For 15 selenium vacancies, we calculated the outward shift of the neighbours and defect formation energy. The calculations used SevenNet-l3i5+D3(BJ) and were carried out in SevenNet 0.13.0.

| crystal | crystal structure | defect | mean outward shift of neighbours (Å) | defect formation energy (eV) |
|---|---|---|---|---|
| Mg3Zn2CdSe6 | P3m1 | Se vacancy (site 2 of 6), cell of 35 atoms | -0.469 | 3.928 |
| Zn6Te3Se2S | Pm | Se vacancy (site 1 of 2), cell of 23 atoms | -0.122 | 3.498 |
| Zn2TeSe | R3m | Se vacancy, cell of 27 atoms | -0.085 | 3.349 |
| Hf3TiSe8 | P2/m | Se vacancy (site 2 of 4), cell of 23 atoms | 0.099 | 3.289 |
| ZrSnSe4 | P-3m1 | Se vacancy (next to 3 Zr), cell of 23 atoms | 0.151 | 3.067 |
| ZnCd2TeSe2 | Cm | Se vacancy (next to 1 Cd and 3 Zn), cell of 35 atoms | 0.009 | 2.915 |
| WSe2 | P6_3/mmc | Se vacancy, +0.8% biaxial strain in the (0001) plane, cell of 23 atoms | 0.023 | 2.824 |
| Cd6TeSe5 | R3 | Se vacancy (site 3 of 3), cell of 23 atoms | -0.435 | 2.660 |
| HfSeS | – | Se vacancy, sheet, cell of 35 atoms | 0.345 | 2.223 |
| GaIn3Se4 | P3m1 | Se vacancy (site 2 of 4), cell of 31 atoms | -0.114 | 2.014 |
| MoSe2 | P6_3/mmc | Se vacancy, cell of 23 atoms | 0.070 | 1.660 |
| GaInSeS | P-6m2 | Se vacancy, cell of 31 atoms | -0.188 | 1.590 |
| BiSb3Te3Se3 | R3m | Se vacancy (next to 6 Sb), cell of 29 atoms | -0.092 | 1.573 |
| Sn2SeS3 | P3m1 | Se vacancy, cell of 23 atoms | 0.026 | 1.101 |
| InSe | P6_3/mmc | Se vacancy, −4.5% biaxial strain in the (0001) plane, cell of 31 atoms | -0.181 | 0.812 |

Sorting the crystals by outward shift of the neighbours does not sort them by defect formation energy in any recognisable way. On average, the outward shift of the neighbours is -0.298 Å for the 3 crystals that contain cadmium. For the rest, it is -0.006 Å. The outward shift of the neighbours spans a range from -0.469 Å for the Se vacancy in Mg3Zn2CdSe6 to 0.345 Å for the Se vacancy in HfSeS. The defects are all neutral. Their energies are given for atoms exchanged with the pure elements.